# Table: formation energies of crystals that contain zinc

Below are 18 crystals that contain zinc. Their formation energies come from calculations with RPA@r2SCAN, run in VASP. Before these calculations, each structure had been relaxed with HSE06. The mean atomic mass follows from the formula alone. No calculation of the crystal is needed for it.

| crystal | formation energy (eV/atom) | mean atomic mass (u) |
|---|---|---|
| ZnAgAsO4 (I-4) | -1.30 | 44.6 |
| ZnAgPO4 (I-4) | -1.77 | 38.3 |
| HfZn2SiO6 (R3) | -2.63 | 43.3 |
| HfZn2SnO6 (R3) | -2.31 | 52.4 |
| ZnGeO3 (Amm2) | -1.77 | 37.2 |
| MgZnS2 (P3m1) | -1.42 | 38.5 |
| MgZn2O3 (P-3m1) | -2.12 | 33.8 |
| Zn2SiO4 (Cmmm) | -2.11 | 31.8 |
| Zn2SiSnO6 (R3) | -2.08 | 37.4 |
| ZnAlNO (Pmc2_1) | -1.73 | 30.6 |
| ZnGeO3 (R3c) | -1.77 | 37.2 |
| ZnSnO3 (Amm2) | -1.53 | 46.4 |
| Mg3ZnC4N8 (R-3m) | -0.50 | 18.6 |
| ZnCN2 (R-3m) | -0.01 | 26.4 |
| TiZn2SnO6 (R3) | -2.20 | 39.3 |
| TiZnO3 (R3c) | -2.60 | 32.2 |
| Zn2SnO4 (Cmmm) | -1.77 | 44.8 |
| ZnSiO3 (Amm2) | -2.44 | 28.3 |

Of all the crystals here, ZnCN2 has the highest formation energy, with -0.01 eV/atom. The lowest formation energy is found for HfZn2SiO6, with -2.63 eV/atom. The formation energy and the mean atomic mass show no clear relation in this table.